# Crystals of space group P4/nmm that contain selenium: band gap, elastic constant C12, elastic constant C13 and elastic constant C11

Using PBEsol as implemented in VASP, we obtain the band gap, elastic constant C12, elastic constant C13 and elastic constant C11 of 10 crystals of space group P4/nmm that contain selenium, shown in the table.

| crystal | band gap (eV) | C12 (GPa) | C13 (GPa) | C11 (GPa) |
|---|---|---|---|---|
| HfGeSe | 0.000 | 83.3 | 79.2 | 210 |
| WSe3 | 0.000 | 48.5 | 6.2 | 72 |
| KLiSe | 2.583 | 10.2 | 17.6 | 53 |
| RbLiSe | 2.374 | 11.1 | 15.8 | 47 |
| HfSnSe | 0.000 | 87.9 | 55.4 | 173 |
| ThSeO | 0.586 | 89.4 | 96.9 | 229 |
| KNaSe | 2.002 | 14.7 | 12.5 | 35 |
| ZrSeO | 0.418 | 137.0 | 104.0 | 260 |
| MoSeO | 0.000 | 142.2 | 18.2 | 180 |
| CsLiSe | 2.389 | 10.3 | 13.9 | 41 |

Moving one element down its group gives the series KLiSe 2.583 eV, RbLiSe 2.374 eV, CsLiSe 2.389 eV, but the band gap does not change in one direction. The band gap mostly decreases as the elastic constant C12 increases: a higher elastic constant C12 usually comes with a smaller band gap.

ThSeO departs from this trend: its elastic constant C12 is higher than that of WSe3 (89.4 GPa against 48.5 GPa), yet its band gap is larger (0.586 eV against 0.000 eV). ZrSeO and HfGeSe form a further counterexample. Although ZrSeO has the higher elastic constant C12 (137.0 GPa versus 83.3 GPa), it has a larger band gap, with 0.418 eV against 0.000 eV for HfGeSe.

Measured band gaps are usually larger than those that PBEsol gives.